This table holds calculated density of states near the Fermi level and maximum atomic spin moment for 10 crystals that contain ruthenium. The calculations used LDA and were run in GPAW. I took the structures from an earlier relaxation with PBEsol. The mean atomic mass is fixed by the formula of each crystal, so it is not an output of the calculations.

```
crystal      structure  DOS within 0.2 eV of the Fermi level (states/eV per atom)  mean atomic mass (u)  max. spin moment of an atom (μB)
CoPdPtRu          Pmmm                                                      1.593                   115                              1.35
CoNi2Ru            R3m                                                      1.410                    69                              1.55
CoNiRu2           P3m1                                                      1.240                    80                              1.28
Fe7Ru            Im-3m                                                      1.153                    61                              2.18
Co5Ru3            P3m1                                                      1.048                    75                              1.58
AlCuRu            Imma                                                      1.005                    64                              0.00
Co3Pd2RuSi3       Amm2                                                      0.997                    64                              0.29
CaRu2GeO6        Fm-3m                                                      0.799                    41                              0.72
CoRuSi2           P2_1                                                      0.788                    54                              0.00
AlRuSb2O6         C2/m                                                      0.391                    47                              0.00
```

The density of states near the Fermi level and the mean atomic mass tend to move together in this set: crystals with a higher density of states near the Fermi level usually have a higher mean atomic mass. The tendency does not hold for Fe7Ru and AlCuRu. With 1.153 states/eV per atom against 1.005 states/eV per atom, Fe7Ru has the higher density of states near the Fermi level, but its mean atomic mass, 61 u, is lower than that of AlCuRu, 64 u. I note that some of these crystals exist only on paper, and the calculations do not tell whether they can be made.